Computed band gap, density and volume per atom of crystals that contain potassium

For 17 crystals that contain potassium, the following table gives the band gap, density and volume per atom. These values come from calculations with AM05, carried out in SIESTA. The column for mean atomic mass stands apart from the rest, because it is determined by the formula rather than obtained from the calculations.

```
crystal,band gap (eV),density (g/cm³),volume per atom (Å³),mean atomic mass (u)
KCaIBr2 (Pmma),3.6,3.16,38.498,73.2
KLaNb2O6 (P4/mmm),0.0,5.85,13.041,46.0
K2PtCl6 (Fm-3m),1.7,3.38,26.515,54.0
KMgAs (P4/nmm),1.2,2.85,26.912,46.1
CsK2Sb (Heusler),1.0,3.43,40.249,83.2
KTlSnF6 (P3m1),4.3,5.15,17.047,52.9
KSrFe4As4 (C2/m),0.0,5.96,18.099,65.0
KZnAs (P6_3mc),0.2,3.40,29.229,59.8
K2FeCuF6 (P4/mmm),0.0,3.70,13.999,31.2
KNbO3 (Amm2),1.8,4.64,12.895,36.0
KMgAs (P6_3mc),0.5,2.31,33.114,46.1
K4ICl3 (Pm-3m),4.7,2.23,36.285,48.7
K2PdCl4 (P4/mmm),1.5,2.70,28.676,46.6
KAu (CsCl type),0.0,6.67,29.394,118.0
KMoO4 (I4_1/a),0.0,3.29,16.744,33.2
KLaTiO4 (P4/nmm),2.4,4.86,14.161,41.4
KCoO4 (I4_1/a),0.3,2.72,16.480,27.0
```

On the whole, the mean atomic mass and the volume per atom rise together: where the mean atomic mass is higher, the volume per atom is mostly larger too, with some exceptions. KSrFe4As4 and KMgAs (P6_3mc) run against this tendency. KSrFe4As4 has the higher mean atomic mass (65.0 u against 46.1 u), while its volume per atom of 18.099 Å³ is smaller than the 33.114 Å³ of KMgAs (P6_3mc). When band gaps are calculated with AM05, they are usually smaller than the measured gaps.